The volume per atom and Poisson's ratio of crystals that contain palladium

Here are 9 crystals that contain palladium with their volume per atom and Poisson's ratio. None of these numbers were measured. They come from MACE-MPA-0 calculations run in MACE.

| crystal | structure | volume per atom (Å³) | Poisson's ratio |
|---|---|---|---|
| FeNiPdPt | P2/m | 13.872 | 0.32 |
| LuPdGe | P6_3mc | 19.162 | 0.34 |
| Pd2SiGe | Pmc2_1 | 15.522 | 0.32 |
| Ni2PdPtRu2Si3 | Amm2 | 12.907 | 0.34 |
| BaPdO2 | P4/mmm | 16.738 | 0.29 |
| LaNi2Pd3 | Cmmm | 17.314 | 0.32 |
| Fe9CoPd2 | P4/mmm | 12.571 | 0.33 |
| Fe2PdRu | P4/mmm | 13.680 | 0.28 |
| PdIrSi2 | Pmc2_1 | 14.704 | 0.31 |

In this set, the volume per atom does not track the Poisson's ratio. The two seem unrelated.